## Calculated mean nearest-neighbour distance, density and formation energy of crystals of space group P6_3/mmc

For 11 crystals of space group P6_3/mmc, the mean nearest-neighbour distance, density and formation energy were calculated with MACE-MPA-0 using MACE. The results are collected in the following table. The mean atomic mass is obtained from the composition and does not depend on the calculations.

<table>
<tr><th>crystal</th><th>mean nearest-neighbour distance (Å)</th><th>mean atomic mass (u)</th><th>density (g/cm³)</th><th>formation energy (eV/atom)</th></tr>
<tr><td>Ti2InC</td><td>2.3596</td><td>55.6</td><td>6.05</td><td>-0.71</td></tr>
<tr><td>BaPdO3</td><td>2.2172</td><td>58.3</td><td>6.28</td><td>-1.54</td></tr>
<tr><td>LaScO3</td><td>2.1432</td><td>46.4</td><td>5.05</td><td>-3.64</td></tr>
<tr><td>Zr2Al</td><td>2.8684</td><td>69.8</td><td>5.68</td><td>-0.36</td></tr>
<tr><td>AlSn</td><td>2.7201</td><td>72.8</td><td>4.18</td><td>0.23</td></tr>
<tr><td>CsNiCl3</td><td>2.6689</td><td>59.6</td><td>3.50</td><td>-1.31</td></tr>
<tr><td>SnO2</td><td>1.9410</td><td>50.2</td><td>2.78</td><td>-1.36</td></tr>
<tr><td>KTaO2</td><td>2.3034</td><td>63.0</td><td>8.09</td><td>-2.03</td></tr>
<tr><td>TiMo3N4</td><td>2.1641</td><td>49.0</td><td>8.15</td><td>-0.67</td></tr>
<tr><td>Ca2Sn</td><td>3.2738</td><td>66.3</td><td>3.64</td><td>-0.65</td></tr>
<tr><td>Ta3VC2</td><td>2.3074</td><td>103.0</td><td>12.78</td><td>-0.43</td></tr>
</table>

Crystals with a higher mean atomic mass tend to have a higher formation energy as well, although the relation is not strict. The tendency does not hold for KTaO2 and TiMo3N4: with 63.0 u the mean atomic mass of KTaO2 is higher than the 49.0 u of TiMo3N4, while the formation energy of KTaO2, -2.03 eV/atom, is lower than that of TiMo3N4, -0.67 eV/atom. Dividing the table into the 4 crystals that contain oxygen and the remainder gives mean formation energies of -2.14 eV/atom and -0.56 eV/atom, respectively.